# Comparing minimum optical phonon frequency and transverse speed of sound across crystals of space group P4/mmm

The minimum optical phonon frequency and transverse speed of sound shown below were not measured but calculated, with MACE-MPA-0 in MACE, for 9 crystals of space group P4/mmm.

```
crystal     min. optical phonon at Γ (cm⁻¹)  transverse speed of sound (km/s)
TiPbSeO2                             -358.5                               2.6
SrTi2SnO6                            -173.4                               4.1
Ba2Sn3PbO9                            -94.0                               3.3
ZrHf3N4                                82.0                               3.2
Co7Cu                                  83.7                               3.2
AlGaIr2                                88.4                               2.4
SrCaCu2O4                              92.9                               3.5
Sc2GaCo                               115.8                               3.0
TiNiSi4                               183.5                               4.2
```

If we compare the transverse speed of sound with the minimum optical phonon frequency, no clear pattern appears in these data. In this table a negative phonon frequency should be read as an imaginary one. When a structure has an imaginary frequency, it is not stable in this form. It is worth remembering that such calculations say nothing about whether each of these crystals can be produced, and a few of them exist only on paper.